We calculate the refractive index, volume per atom and band gap of 14 crystals of three elements with r2SCAN+D3(BJ)-ATM, using the unnamed code, and collect the results in the table below. Only the mean atomic mass derives from the formula itself, not from the calculations.

| crystal | mean atomic mass (u) | long-wavelength refractive index | volume per atom (Å³) | band gap (eV) |
|---|---|---|---|---|
| Ba3Nb2O8 (R-3m) | 56 | 1.89 | 17.3 | 5.293 |
| HfGeO4 (F-43m) | 53 | 1.49 | 25.1 | 5.192 |
| Sr2SnO4 (Cmce) | 51 | 1.91 | 14.8 | 3.738 |
| ZnGeO3 (R3c) | 37 | 2.07 | 9.4 | 2.519 |
| CdH2O2 (P-3m1) | 29 | 1.80 | 9.8 | 2.306 |
| ZnSnO3 (R-3) | 46 | 2.06 | 11.3 | 2.235 |
| LaLuSe3 (Pnma) | 110 | 2.70 | 27.1 | 2.193 |
| Sc3InN4 (Pmm2) | 38 | 2.59 | 13.6 | 1.766 |
| CdSiP2 (I-42d) | 51 | 3.10 | 21.0 | 1.576 |
| MgSiAs2 (I-42d) | 51 | 2.94 | 23.1 | 1.492 |
| GeSn3S8 (I-42m) | 57 | 2.38 | 25.2 | 1.354 |
| Li4AsH (I4_1/a) | 17 | 2.48 | 14.7 | 1.330 |
| B2AsP (P-4m2) | 32 | 3.01 | 12.5 | 1.283 |
| Sc4AlN5 (C2/m) | 28 | 2.96 | 10.7 | 0.595 |

In most cases, the crystal with the larger band gap has the lower refractive index. LaLuSe3 departs from this trend: its band gap is larger than that of GeSn3S8 (2.193 eV against 1.354 eV), yet its refractive index is higher (2.70 against 2.38).

The highest refractive index belongs to CdSiP2, with 3.10. At the other end, the refractive index of HfGeO4 is lowest, with 1.49. Crystals that contain oxygen, 6 in number, reach a mean refractive index of 1.87, while the others reach 2.77.